The values of maximum atomic spin moment and maximum gap near the Fermi level in this table are calculated, not measured. They come from r2SCAN runs in VASP for 14 point defects in crystals that contain nitrogen. All calculations start from structures that had been relaxed with PBE.

| crystal | crystal structure | defect | max. spin moment of an atom (μB) | max. gap near the Fermi level (eV) |
|---|---|---|---|---|
| AlN | wurtzite | Al interstitial, cell of 37 atoms | 0.049 | 1.957 |
| Si5GeN8 | I-4 | Al-doped, cell of 28 atoms | 0.070 | 3.532 |
| Si2GeN4 | I-42d | B-doped, cell of 28 atoms | 0.071 | 3.475 |
| GaAlN2 | C222 | Pb-doped, −0.5% biaxial strain in the (110) plane, cell of 32 atoms | 0.145 | 1.661 |
| AlBN2 | P-4m2 | Pb-doped, cell of 32 atoms | 0.158 | 2.226 |
| LiH2N | I-4 | Li vacancy (4-fold site), cell of 31 atoms | 0.177 | 3.459 |
| YSc4N5 | Immm | Pb-doped, cell of 30 atoms | 0.205 | 0.329 |
| Mg2SiGeN4 | Pc | Bi-doped, cell of 32 atoms | 0.239 | 1.417 |
| Si2N2O | Cmc2_1 | 25% Bi | 0.244 | 2.985 |
| ZrSi5N8 | I-4 | N interstitial, cell of 29 atoms | 0.312 | 1.692 |
| Si3N4 | I-43d | N interstitial, cell of 29 atoms | 0.336 | 1.656 |
| Al5BN6 | R3 | B vacancy, cell of 47 atoms | 0.453 | 3.762 |
| ScAl3N4 | Pmm2 | Sc vacancy, cell of 31 atoms | 0.502 | 1.836 |
| ScAlN2 | Pmn2_1 | Sc vacancy, cell of 31 atoms | 0.542 | 1.794 |

These data show no clear trend of maximum atomic spin moment with maximum gap near the Fermi level. Split the table into the 3 crystals that contain scandium and the rest. The mean maximum gap near the Fermi level is 1.320 eV for the first group and 2.529 eV for the second.